**Calculated formation energies of crystals that contain gallium**

Listed below are 11 crystals that contain gallium together with their formation energies, as calculated in MACE at the MACE-MPA-0 level. We include the mean atomic mass for comparison, but it is derived from the formula rather than from the calculations.

| crystal | structure | mean atomic mass (u) | formation energy (eV/atom) |
|---|---|---|---|
| Al2Ga2InSb5 | Imm2 | 92 | -0.15 |
| Ga3As2P | Cm | 65 | -0.38 |
| ScVGa2 | Pmmm | 59 | -0.31 |
| Al2GaIn4P7 | R3m | 57 | -0.34 |
| AlGaInP3 | P3m1 | 51 | -0.40 |
| Ga2CuO4 | spinel | 38 | -1.58 |
| Cr4AlGaB4 | Cmmm | 35 | -0.40 |
| AlGa3O6 | R-3 | 33 | -2.28 |
| ScGaO3 | Cm | 33 | -2.77 |
| NaGaO2 | R-3m | 31 | -1.96 |
| Al4Ga4Si3GeO20 | P1 | 27 | -2.62 |

For the formation energy, the extremes are Al2Ga2InSb5 (-0.15 eV/atom) and ScGaO3 (-2.77 eV/atom), the former being the highest and the latter the lowest. There is a tendency, rather than a strict rule, for a higher formation energy to accompany a higher mean atomic mass. The trend does not hold for NaGaO2 and ScGaO3. Although the formation energy of NaGaO2 is higher (-1.96 eV/atom against -2.77 eV/atom), its mean atomic mass of 31 u is lower than the 33 u of ScGaO3. The 5 crystals that contain oxygen have a mean formation energy of -2.24 eV/atom, the others a mean of -0.33 eV/atom.